We calculated the lattice parameter a and density for 7 crystals of space group P-43m that contain selenium with PBE in Quantum ESPRESSO 7.5, and the results are listed below.

| crystal | a (Å) | density (g/cm³) |
|---|---|---|
| Hg4TeSe3 | 6.3675 | 7.505 |
| ZnHg3Se4 | 6.1272 | 7.096 |
| Zn3HgSe4 | 5.8624 | 5.873 |
| Cd4TeSe3 | 6.3099 | 5.381 |
| Zn4Se3O | 5.4483 | 5.282 |
| Y4Sb2Se3 | 6.9036 | 4.219 |
| Mg3ZnSe4 | 5.9298 | 3.617 |

In this table, the lattice parameter a and the density are not related in any clear way.